Net spin moments per atom of crystals that contain potassium: calculated values

For 9 crystals that contain potassium, the net spin moments per atom given here were obtained from calculations with r2SCAN, performed in VASP 6.6.1. Structural relaxation preceded these calculations and was performed with PBEsol. Of the quantities listed, the mean atomic mass alone is taken from the formula and not from the calculations.

| crystal | structure | net moment per atom (μB) | mean atomic mass (u) |
|---|---|---|---|
| KLaNbRuO6 | F-43m | 0.10 | 46.8 |
| KTiSe2 | R3m | 0.25 | 61.2 |
| KNaNiF4 | I4mm | 0.29 | 28.1 |
| K2CoAgF6 | Fm-3m | 0.32 | 35.9 |
| K2ReCl6 | Fm-3m | 0.33 | 53.0 |
| KVSe2 | R3m | 0.50 | 62.0 |
| KNdTe2 | R-3m | 0.75 | 109.6 |
| KCrF3 | cubic perovskite | 0.80 | 29.6 |
| KCrCl3 | cubic perovskite | 0.80 | 39.5 |

The values given here reveal no systematic dependence of the mean atomic mass on the net spin moment per atom.